## Calculated work function and density of states near the Fermi level of films that contain zinc

The following table gathers 9 films that contain zinc. For each of them, the work function and density of states near the Fermi level were obtained by calculation with PBEsol in VASP 6.6.1. The crystal structures had been relaxed beforehand with another method, PBE.

```
crystal,crystal structure,film,work function (eV),DOS within 0.2 eV of the Fermi level (states/eV per atom)
ZnPd3(0001),P6_3/mmc,9.0 Å,4.99,1.08
ZnCu(110),–,"8 Å, Cu at the surface",4.69,0.37
TiZn2Cu(110),–,"8 Å, Ti at the surface",4.64,1.08
LiZn(111),–,"14 Å, Li at the surface",2.98,0.34
NbZn3(111),Cu3Au type,9.1 Å,4.28,0.70
Zn2Ga9Sn(010),–,"8 Å, Zn at the surface",4.28,0.43
Ti2ZnPd(110),P4mm,9.0 Å,4.40,0.81
Li2ZnSi3(11-20),P3m1,8.1 Å,4.11,0.28
ScZnAlPd(110),F-43m,9.0 Å,4.13,0.62
```

The density of states near the Fermi level tends to follow the work function. Crystals whose work function is larger mostly show a higher density of states near the Fermi level, though not in every case. Exceptions exist, and ZnCu(110) and NbZn3(111) provide one. Although ZnCu(110) has the larger work function of the two, 4.69 eV against 4.28 eV, its density of states near the Fermi level of 0.37 states/eV per atom is lower than that of NbZn3(111), 0.70 states/eV per atom. It is useful to split the table. The 3 crystals that contain palladium average 0.84 states/eV per atom in density of states near the Fermi level, while the others average 0.53 states/eV per atom. ZnCu(110) and TiZn2Cu(110) have nearly the same work function, 4.69 eV and 4.64 eV, but clearly different density of states near the Fermi level: 0.37 states/eV per atom for ZnCu(110) and 1.08 states/eV per atom for TiZn2Cu(110).